The table below gives the density of states near the Fermi level, density and mean nearest-neighbour distance of 9 crystals of three elements, all calculated with optB88-vdW in CP2K 2026.2.

```
crystal  structure  DOS within 0.2 eV of the Fermi level (states/eV per atom)  density (g/cm³)  mean nearest-neighbour distance (Å)
Li2CuSb   P6_3/mmc                                                      0.070              4.4                               2.6877
ZrWS4         P2/m                                                      0.587              5.5                               2.4729
SnTeSe        P3m1                                                      0.597              6.1                               2.9714
HfSnTe4       P2/m                                                      0.486              6.6                               2.9313
Al2NiRu    Heusler                                                      0.422              6.9                               2.5553
TaSeS       P6_3mc                                                      0.821              7.6                               2.5257
Zn2NiPd       Pmmm                                                      0.285              9.2                               2.5814
Hf2CN         Pmmn                                                      0.190             13.2                               2.2719
Hf2WC3      I4/mmm                                                      0.356             13.6                               2.2262
```

The density of states near the Fermi level ranges from 0.070 states/eV per atom for Li2CuSb up to 0.821 states/eV per atom for TaSeS. The mean nearest-neighbour distance does not follow the density of states near the Fermi level in any clear way in this set. Although ZrWS4 and SnTeSe share nearly the same density of states near the Fermi level, 0.587 states/eV per atom against 0.597 states/eV per atom, the mean nearest-neighbour distance of ZrWS4 is 2.4729 Å and that of SnTeSe is 2.9714 Å, a clear difference.